The table lists the maximum gap near the Fermi level and defect formation energy of 7 point defects in crystals that contain sulfur. All values were calculated with PBEsol in VASP.

| crystal | crystal structure | defect | max. gap near the Fermi level (eV) | defect formation energy (eV) |
|---|---|---|---|---|
| MgZn3S4 | P3m1 | S vacancy (site 1 of 4), +1% biaxial strain in the (0001) plane, cell of 31 atoms | 1.620 | 3.78 |
| AlGaS3 | C2/m | Li interstitial, cell of 31 atoms | 0.918 | −1.05 |
| Zn3CdSeS3 | P3m1 | Se-on-S antisite (next to 3 Cd and 1 Zn), +3% biaxial strain in the (0001) plane, cell of 32 atoms | 1.230 | 0.31 |
| ZrHfSO3 | Pmm2 | S vacancy, cell of 23 atoms | 1.623 | 4.17 |
| Mg3Zn3SeS5 | P3m1 | Se vacancy, cell of 47 atoms | 1.476 | 3.52 |
| MgCdSeS | Pmm2 | Mg-on-Cd antisite, cell of 32 atoms | 1.688 | −1.45 |
| AgPS3 | C2/m | S-on-Ag antisite, cell of 30 atoms | 0.699 | 1.20 |

The maximum gap near the Fermi level is largest for the Mg-on-Cd antisite in MgCdSeS, with 1.688 eV. It is smallest for the S-on-Ag antisite in AgPS3, with 0.699 eV. Knowing the maximum gap near the Fermi level of a crystal here says little about its defect formation energy. The defects are neutral. Their energies are for atoms exchanged with the pure elements.